Listed are 11 films that contain fluorine and their minimum direct gap, electron affinity and ionisation energy. The calculations used HSE06@PBE and were carried out in GPAW 26.7.0. The structures come from an earlier relaxation with LDA.

```
crystal            crystal structure                     film  minimum direct gap (eV)  electron affinity (eV)  ionisation energy (eV)
RbF(001)                   rock salt                   10.9 Å                    6.923                    0.62                    7.42
CaHfO2F2(11-20)                  R3m                    3.7 Å                    6.250                    1.22                    7.42
Zn3Hg3Cl2F10(100)                  –  10 Å, Cl at the surface                    2.015                    5.93                    7.93
SrF2(110)                   fluorite                    6.0 Å                    7.240                    0.79                    8.03
NaF(001)                   rock salt                   11.3 Å                    7.850                    0.81                    8.66
CdF2(110)                   fluorite                    5.6 Å                    5.226                    3.70                    8.74
Sr2CaF6(11-20)                 P-3m1                    3.9 Å                    7.899                    0.97                    8.87
Cs2ZrF6(10-10)                 P-3m1                   21.4 Å                    8.514                    0.54                    9.05
ZnHgF4(100)                        –   10 Å, F at the surface                    3.748                    5.80                    9.24
RbGaF4(100)                    I-4m2                    7.4 Å                    7.470                    3.05                   10.50
MgZnF4(100)                     Cmmm                    6.5 Å                    7.222                    3.98                   11.06
```

As a rule here, the minimum direct gap is smaller in crystals whose electron affinity is larger. Compare Sr2CaF6(11-20) with RbF(001). With 0.97 eV against 0.62 eV, Sr2CaF6(11-20) has the larger electron affinity. Its minimum direct gap, however, is larger, at 7.899 eV against 6.923 eV.